**Calculated density, volume per atom and density of states near the Fermi level for crystals that contain ruthenium**

The table below lists the density, volume per atom and density of states near the Fermi level of 17 crystals that contain ruthenium, all calculated with PBE+rVV10L in VASP.

```
crystal	structure	density (g/cm³)	volume per atom (Å³)	DOS within 0.2 eV of the Fermi level (states/eV per atom)
NbRu	CsCl type	10.1	15.9	1.6
TaRu	CsCl type	14.8	15.8	1.5
Ta2Co3Ru3	Pmmm	13.1	13.3	1.1
CoRu3	Imm2	11.7	12.8	1.1
TaCoNiRu	F-43m	12.3	13.5	1.1
LaRu3Si2	P6/mmm	8.3	16.7	0.9
Ti2AlRu	P3m1	5.9	15.8	0.9
TiCoNiRu	F-43m	8.6	12.8	0.8
AlRu	CsCl type	7.9	13.5	0.8
AlRu	R-3m	7.6	14.1	0.7
HfCoNiRu	F-43m	11.7	14.1	0.7
HfRu2N3	P-3m1	11.4	10.2	0.6
TiRuPb2O6	I4/m	8.9	12.3	0.6
Sr2TiRuO6	I4/m	5.7	12.1	0.6
Ca2TiRuO6	I4/m	4.7	11.5	0.2
Ba2TiRuO6	Fm-3m	6.7	12.9	0.2
RuSi	CsCl type	8.5	12.6	0.1
```

In most cases, the crystal with the larger volume per atom also has the higher density of states near the Fermi level. AlRu (R-3m) and CoRu3 go against this. The volume per atom is larger for AlRu (R-3m) (14.1 Å³) than for CoRu3 (12.8 Å³), whereas the density of states near the Fermi level of AlRu (R-3m), 0.7 states/eV per atom, is lower than that of CoRu3, 1.1 states/eV per atom. RuSi and HfRu2N3 likewise do not follow the pattern, because RuSi combines the larger volume per atom (12.6 Å³ versus 10.2 Å³) with a density of states near the Fermi level that is lower (0.1 states/eV per atom versus 0.6 states/eV per atom). CoRu3 (12.8 Å³) and Ba2TiRuO6 (12.9 Å³) are close in volume per atom, yet they stand well apart in density of states near the Fermi level, at 1.1 states/eV per atom and 0.2 states/eV per atom.